### Computed distance to the site's neighbours and change in volume per atom across point defects in crystals that contain tellurium

In the following table, 17 point defects in crystals that contain tellurium are compared by their distance to the site's neighbours and change in volume per atom, each value calculated with MACE-MPA-0 in MACE.

```
crystal      crystal structure                                                               defect  mean distance to neighbours (Å)  change in volume (%)
MgCd5Te3S3                  Pm                                                               20% Al                             2.62                -3.227
MgZn3TeS3                 P3m1                                            P-doped, cell of 32 atoms                             2.32                -2.522
HgTe               zinc blende                                           As-doped, cell of 32 atoms                             2.63                -1.950
BeTe               zinc blende                                           Se-doped, cell of 32 atoms                             2.35                -1.699
Li3TlTe3                 Pm-3m                                           Hg-doped, cell of 28 atoms                             2.97                -1.375
AuGe2SbTe5                P3m1                                           As-doped, cell of 36 atoms                             2.80                -1.318
Al2CdTe4              I4_1/amd                                           Ga-doped, cell of 28 atoms                             2.72                -1.309
AlCuTeS             I2_12_12_1                                           Si-doped, cell of 32 atoms                             2.41                -0.553
ZnCd4Te4Se               I-4m2                                           Ga-doped, cell of 50 atoms                             2.72                -0.553
PbTe                 rock salt                                           Bi-doped, cell of 32 atoms                             3.26                -0.012
Mg2Zn2HgTe5                R3m                                           Li-doped, cell of 30 atoms                             2.74                 0.031
Hg4TeS3                  P-43m                                           Bi-doped, cell of 32 atoms                             2.84                 0.148
Sn2TeS3                   R-3m                                           Cl-doped, cell of 24 atoms                             2.85                 0.210
Ge2TeS                      Pm  Sb-doped, +0.8% biaxial strain in the (001) plane, cell of 32 atoms                             2.76                 0.661
MgMnTe2                  P-4m2                                           Bi-doped, cell of 32 atoms                             3.08                 2.114
ZnHgTeSe                  Pmm2                                                                25% I                             3.01                 3.388
SbAsTe2Se                   C2                                           Br-doped, cell of 30 atoms                             3.33                 4.464
```

Among these crystals, the largest distance to the site's neighbours belongs to Br-doped SbAsTe2Se (3.33 Å) and the smallest distance to the site's neighbours to P-doped MgZn3TeS3 (2.32 Å). In most cases, a crystal with a larger distance to the site's neighbours also has a larger change in volume per atom. An exception to the tendency is found in Hg-doped Li3TlTe3 and Li-doped Mg2Zn2HgTe5, where the distance to the site's neighbours is larger for Hg-doped Li3TlTe3 (2.97 Å versus 2.74 Å) while the change in volume per atom of Hg-doped Li3TlTe3 is smaller (-1.375 % versus 0.031 %).